**Elastic constant C44, mean nearest-neighbour distance and elastic constant C13 of crystals of space group P-3m1**

Each of the 12 crystals of space group P-3m1 below appears with its elastic constant C44, mean nearest-neighbour distance and elastic constant C13. The values come from calculations with PET-OMat-S in UPET.

```
crystal     C44 (GPa)  mean nearest-neighbour distance (Å)  C13 (GPa)
Al2InN3        110.95                                2.110         58
MgNi2O3        103.13                                2.113        106
LaAl2N3         72.46                                2.190         89
Hf2TiCrN4      112.46                                2.200        159
HfRuN2         120.17                                2.235        221
YSc2N3         132.03                                2.311         81
InBi2N3         59.48                                2.485         99
MnFe2Ni9        81.21                                2.492         89
Zn2Al3           1.52                                2.624         50
InCuSn2         17.42                                2.781         37
ZrPdTe4          9.65                                2.814         18
SrCaCu2Sb2      28.26                                2.845         27
```

The table shows a tendency for the mean nearest-neighbour distance to decrease as the elastic constant C44 increases. Compare YSc2N3 with MgNi2O3: the elastic constant C44 of YSc2N3, 132.03 GPa, exceeds that of MgNi2O3, 103.13 GPa, yet the mean nearest-neighbour distance of YSc2N3, 2.311 Å, is larger than the 2.113 Å of MgNi2O3. Another pair runs against the tendency. Although SrCaCu2Sb2 shows the higher elastic constant C44 (28.26 GPa, compared with 1.52 GPa for Zn2Al3), its mean nearest-neighbour distance of 2.845 Å is larger than that of Zn2Al3 (2.624 Å). Al2InN3 has the smallest mean nearest-neighbour distance of the set and SrCaCu2Sb2 the largest, with 2.110 Å and 2.845 Å.